Calculated volume per atom, shear modulus, elastic constant C44 and elastic constant C11 for crystals that contain boron

All 7 crystals that contain boron in the table were run through SIESTA with WC to obtain their volume per atom, shear modulus, elastic constant C44 and elastic constant C11.

| crystal | structure | volume per atom (Å³) | shear modulus (GPa) | C44 (GPa) | C11 (GPa) |
|---|---|---|---|---|---|
| BN | rock salt | 5.36 | 345 | 628 | 566.94 |
| ScNbB4 | P6/mmm | 9.40 | 244 | 246 | 618.87 |
| BAs | zinc blende | 13.92 | 118 | 136 | 250.57 |
| B2SbAs | P3m1 | 16.10 | 99 | 81 | 253.95 |
| Mg3BN3 | P4/mmm | 10.90 | 53 | 23 | 272.76 |
| Cd3BN3 | P4/mmm | 13.33 | 35 | 24 | 210.08 |
| LaSc3B | Pm-3m | 22.23 | 33 | 25 | 132.41 |

Crystals with a higher elastic constant C11 tend to have a smaller volume per atom, though not in every case. An exception is B2SbAs against Cd3BN3. Its elastic constant C11 is higher (253.95 GPa against 210.08 GPa), yet its volume per atom is larger (16.10 Å³ against 13.33 Å³). The 3 crystals that contain nitrogen have a mean volume per atom of 9.86 Å³, against 15.41 Å³ for the rest. The largest volume per atom in the table belongs to LaSc3B (22.23 Å³), the smallest volume per atom to BN (5.36 Å³).